This table gathers elastic constant C11 and minimum optical phonon frequency for 11 crystals of space group P4/mbm. All of them came from PET-MAD-S 1.6 calculations run in UPET.

| crystal | C11 (GPa) | min. optical phonon at Γ (cm⁻¹) |
|---|---|---|
| KBaI3 | 15.57 | −44 |
| CsAsTe2 | 19.16 | −113 |
| NaAsTe2 | 20.13 | −138 |
| RbAsTe2 | 20.14 | −122 |
| KAsTe2 | 21.87 | −129 |
| KCaI3 | 23.83 | −38 |
| LiSc2Ga2 | 44.31 | 78 |
| La2Pd2Bi | 95.95 | 51 |
| Zr2TiSi2 | 236.69 | 139 |
| V2Al5 | 239.48 | 98 |
| TiTa2Si2 | 337.84 | 108 |

Broadly, the crystals with the higher elastic constants C11 were also those with the higher minimum optical phonon frequencies. A counterexample came from KAsTe2 and KBaI3: with 21.87 GPa the elastic constant C11 of KAsTe2 was higher than the 15.57 GPa of KBaI3, but its minimum optical phonon frequency of −129 cm⁻¹ was lower than −44 cm⁻¹. The mean elastic constant C11 was 20.32 GPa for the 4 crystals that contain arsenic and 141.95 GPa for the remainder. Where the table listed a negative phonon frequency, it was recording an imaginary one. Any imaginary frequency meant that the structure, as arranged here, was not stable.